I calculated change in volume per atom and distance to the site's neighbours for 11 point defects in crystals that contain phosphorus with PET-MAD-S 1.6, using UPET 0.3.1. The results are collected in the table below.

\begin{tabular}{lrrrr}
\hline
crystal & crystal structure & defect & change in volume (\%) & mean distance to neighbours (Å) \\
\hline
Mg2PN3 & Cmc2\_1 & 25\% As & 2.7 & 1.784 \\
OsAsP & Pmn2\_1 & S-doped, cell of 24 atoms & -0.8 & 2.407 \\
LaFe4P12 & Im-3 & 12.5\% Al & 2.4 & 2.463 \\
InPd5P & P4/mmm & 16.7\% As & 0.7 & 2.479 \\
TaW2MoP4 & Pmm2 & 25\% Nb & 1.1 & 2.513 \\
AlGa5As2P4 & P3m1 & Hg-doped, cell of 36 atoms & 1.1 & 2.523 \\
TiWPC & P-6m2 & As-doped, cell of 32 atoms & 0.8 & 2.555 \\
Nb2AsP & Pc & Ti-doped, cell of 32 atoms & -0.2 & 2.573 \\
Mo4BP2C & P-3m1 & S-doped, cell of 32 atoms & 0.4 & 2.602 \\
MgCuPI & Pmm2 & 25\% Te & 4.2 & 2.684 \\
LaP & rock salt & Ca-doped, cell of 32 atoms & -0.3 & 3.031 \\
\hline
\end{tabular}

No clear connection between the distance to the site's neighbours and the change in volume per atom shows up in these results.